**Band gaps for a set of crystals of two elements**

For 14 crystals of two elements, the band gaps were calculated with PBEsol+D3, using SIESTA, and the results are collected in the following table. All structures used here had been relaxed beforehand, with PBE+D3(BJ). The mean atomic mass is included for reference. It is fixed by the formula and does not come from the calculations.

```
crystal  structure  band gap (eV)  mean atomic mass (u)
Se2S7           P1           1.36                  42.5
As2S3         C2/m           0.77                  49.2
GaS       P6_3/mmc           1.50                  50.9
Sb2S3         C2/m           0.60                  67.9
Se8S            P1           0.50                  73.8
GaSe         P-6m2           0.69                  74.3
GaSe      P6_3/mmc           0.81                  74.3
As2Se3        C2/m           0.49                  77.4
Sb2Se3        Pnma           0.76                  96.1
GaTe         P-6m2           0.26                  98.7
Bi2S3         C2/m           1.03                 102.8
As2Te3        C2/m           0.16                 106.5
Sb2Te3        R-3m           0.00                 125.3
Bi4Se3        R-3m           0.00                 153.3
```

If one element is taken down its group as in As2S3 0.77 eV, Sb2S3 0.60 eV, Bi2S3 1.03 eV, the band gap is found to go up and down rather than in a single direction. On the whole, a higher mean atomic mass is accompanied by a smaller band gap, though some exceptions occur. The trend does not hold for Bi2S3 and Se8S: although Bi2S3 has the higher mean atomic mass of the two (102.8 u against 73.8 u), its band gap of 1.03 eV is larger than the 0.50 eV of Se8S. If the crystals that contain tellurium are taken separately, 3 in number, their mean band gap is found to be 0.14 eV, compared with 0.77 eV for the remainder.